## Calculated minimum direct gap and volume per atom of crystals of space group C2 that contain oxygen

Below are 6 crystals of space group C2 that contain oxygen with their minimum direct gap and volume per atom, each calculated in the unnamed plane-wave code using r2SCAN+D3(BJ).

| crystal | minimum direct gap (eV) | volume per atom (Å³) |
|---|---|---|
| NbI2O | 1.1 | 27.277 |
| NbBr2O | 1.3 | 22.957 |
| Sc4Se2SO3 | 1.5 | 16.531 |
| MgHfSi2O7 | 5.5 | 11.333 |
| MgSi2SnO7 | 4.4 | 11.162 |
| MgSi2GeO7 | 5.2 | 10.171 |

The minimum direct gap is largest for MgHfSi2O7, at 5.5 eV, and smallest for NbI2O, at 1.1 eV. Sorting by volume per atom roughly reverses the order by minimum direct gap: the larger the volume per atom, the smaller the minimum direct gap, on the whole. Exceptions exist, among them MgHfSi2O7 and MgSi2SnO7. The volume per atom of MgHfSi2O7 is larger (11.333 Å³ versus 11.162 Å³), while its minimum direct gap is larger (5.5 eV versus 4.4 eV).